In the table, 8 point defects in crystals that contain sulfur are given with their change in volume per atom, maximum gap near the Fermi level and distance to the site's neighbours, which were obtained from PBEsol calculations in VASP.

| crystal | crystal structure | defect | change in volume (%) | max. gap near the Fermi level (eV) | mean distance to neighbours (Å) |
|---|---|---|---|---|---|
| BaAg2SnS4 | I222 | Sb-doped, cell of 32 atoms | 0.3 | 0.4 | 2.51 |
| MgZn2CdS4 | P3m1 | 25% P | -0.7 | 0.5 | 2.48 |
| Cd2HgS3 | I-4m2 | Al-doped, cell of 30 atoms | -0.8 | 0.6 | 2.29 |
| Cd4Se3S | P-43m | Al-doped, cell of 32 atoms | -0.3 | 0.6 | 2.40 |
| KS | P-62m | N-doped, cell of 36 atoms | -1.5 | 0.6 | 1.68 |
| AgGaS2 | I-42d | 25% Zn | 0.7 | 0.7 | 2.35 |
| Zn4CdS5 | I-4m2 | 25% Li | 0.7 | 2.0 | 2.44 |
| SrS | rock salt | I-doped, cell of 32 atoms | 1.5 | 2.3 | 3.18 |

Crystals with a larger distance to the site's neighbours tend to have a larger change in volume per atom as well. MgZn2CdS4 with 25% P and AgGaS2 with 25% Zn go against this. Although the distance to the site's neighbours of MgZn2CdS4 with 25% P (2.48 Å) is larger than that of AgGaS2 with 25% Zn (2.35 Å), a smaller change in volume per atom is obtained for MgZn2CdS4 with 25% P: -0.7 % against 0.7 %. The largest distance to the site's neighbours in the table is found for I-doped SrS (3.18 Å), the smallest for N-doped KS (1.68 Å).